### Crystals of space group Fm-3m that contain oxygen compared by bulk modulus, transverse speed of sound, longitudinal speed of sound and lattice parameter a

The table below lists the bulk modulus, transverse speed of sound, longitudinal speed of sound and lattice parameter a of 9 crystals of space group Fm-3m that contain oxygen. All values were calculated with PET-MAD-S 1.6 in UPET.

```
crystal	bulk modulus (GPa)	transverse speed of sound (km/s)	longitudinal speed of sound (km/s)	a (Å)
LiInW2O6	219.46	3.522	6.623	7.85
Sr2VAlO6	184.31	4.889	8.162	7.59
BaSrTi2O6	170.76	4.519	7.597	7.91
Ba2ZrTiO6	161.29	4.113	6.979	8.19
Ba2YTaO6	139.62	3.432	5.963	8.46
Ba2TaBiO6	130.53	2.780	5.170	8.60
Ba2SrSO6	124.62	3.421	6.037	8.17
Ba2LaTaO6	123.91	2.719	5.247	8.68
Ba2CaMoO6	115.98	3.407	5.982	8.38
```

Crystals with a higher longitudinal speed of sound mostly have a smaller lattice parameter a. Here is one case that does not fit: the longitudinal speed of sound is 7.597 km/s for BaSrTi2O6 and 6.623 km/s for LiInW2O6, while the lattice parameter a is 7.91 Å for BaSrTi2O6 and 7.85 Å for LiInW2O6, so BaSrTi2O6 has the larger lattice parameter a of the two. We can split the table into two groups: 3 crystals that contain tantalum, with a mean lattice parameter a of 8.58 Å, and the rest, with a mean of 8.02 Å.